This table gives the density and volume per atom of 11 crystals of four elements, as obtained from PET-OMAD-S calculations carried out in UPET.

```
crystal             density (g/cm³)  volume per atom (Å³)
CuAgAuSn (P3m1)               10.61                 19.06
Ta2NbMoP4 (Pmm2)               9.27                 15.10
TiRuMo2C2 (Imm2)               8.46                 11.93
VCrMo2N4 (P-6m2)               8.14                  8.95
Zn2HgSeS2 (Imm2)               5.97                 21.99
KYSn2O6 (P4/mmm)               5.89                 13.01
Mg2Pb2Te3Se (Fmm2)             5.12                 37.48
Li2YSbSe4 (P2/m)               5.02                 22.35
Cs2CdPbBr6 (Pmm2)              4.80                 36.84
SrCaTeS (R3m)                  4.16                 28.67
Mg5CdTe3S3 (P3m1)              3.56                 27.72
```

Among the crystals in the table, Mg2Pb2Te3Se has the largest volume per atom (37.48 Å³) and VCrMo2N4 has the smallest volume per atom (8.95 Å³). In most cases, a higher density goes together with a smaller volume per atom. The trend does not hold for CuAgAuSn and VCrMo2N4. Although CuAgAuSn has the higher density of the two (10.61 g/cm³ against 8.14 g/cm³), its volume per atom is larger than that of VCrMo2N4 (19.06 Å³ against 8.95 Å³). The mean atomic mass is 121.77 u for CuAgAuSn and 43.86 u for VCrMo2N4. Since density is mean atomic mass over volume per atom, this heavier average makes CuAgAuSn the denser crystal even though its atoms take up more room. Although the density of Mg2Pb2Te3Se (5.12 g/cm³) is close to that of Li2YSbSe4 (5.02 g/cm³), the two differ clearly in volume per atom, with 37.48 Å³ and 22.35 Å³.

Not all of these crystals are necessarily possible to make. Calculations like these cannot settle that, and some are known only on paper.